For 9 crystals of space group P4mm, the table reports the minimum direct gap and density as calculated with PBEsol in VASP 6.6.1.

| crystal | minimum direct gap (eV) | density (g/cm³) |
|---|---|---|
| KInBrCl | 2.725 | 3.98 |
| CaZrO3 | 3.752 | 4.24 |
| TiGeO3 | 2.591 | 4.53 |
| RbNbO3 | 2.625 | 4.71 |
| Ta3VO10 | 0.188 | 4.99 |
| WMoO6 | 0.155 | 5.60 |
| BaHfCl2O2 | 1.996 | 6.19 |
| Sr2ZrPbO6 | 1.329 | 6.41 |
| YbHfWO6 | 0.512 | 8.74 |

No crystal here exceeds YbHfWO6 in density (8.74 g/cm³), and none falls below KInBrCl (3.98 g/cm³). A larger minimum direct gap generally goes along with a lower density in this table, although the trend is not strict. BaHfCl2O2 runs against this trend. Its minimum direct gap is larger than that of Ta3VO10 (1.996 eV against 0.188 eV), yet its density is higher (6.19 g/cm³ against 4.99 g/cm³).